Crystals that contain copper and their mean nearest-neighbour distance, density of states near the Fermi level and density

The mean nearest-neighbour distance, density of states near the Fermi level and density shown here for 10 crystals that contain copper were obtained by calculation, with LDA as the method and VASP 6.6.1 as the program.

```
crystal	mean nearest-neighbour distance (Å)	DOS within 0.2 eV of the Fermi level (states/eV per atom)	density (g/cm³)
CuO (wurtzite)	1.87	1.1	6.2
CuSnO2 (P4mm)	1.99	0.4	6.1
MgCuO2 (I4_1/amd)	2.00	0.4	5.5
Al2Cu (P4/mmm)	2.47	0.3	4.2
AlCu (P4/mmm)	2.55	0.3	5.9
AlCu2Ag (F-43m)	2.57	0.3	8.3
ZrCuGe2 (P4/nmm)	2.58	0.4	7.9
InCu2Ag (F-43m)	2.67	0.3	9.9
InCu (R-3m)	2.71	0.4	8.8
CuAg5Sn2 (Pm)	2.81	0.3	10.3
```

If we compare the mean nearest-neighbour distance with the density, we find that the two rise together for the most part. One exception is Al2Cu compared with CuO. Although the mean nearest-neighbour distance of Al2Cu is larger, at 2.47 Å against 1.87 Å, its density of 4.2 g/cm³ is lower than the 6.2 g/cm³ of CuO.

LDA usually gives volumes slightly smaller than measured, and so densities that are slightly too high.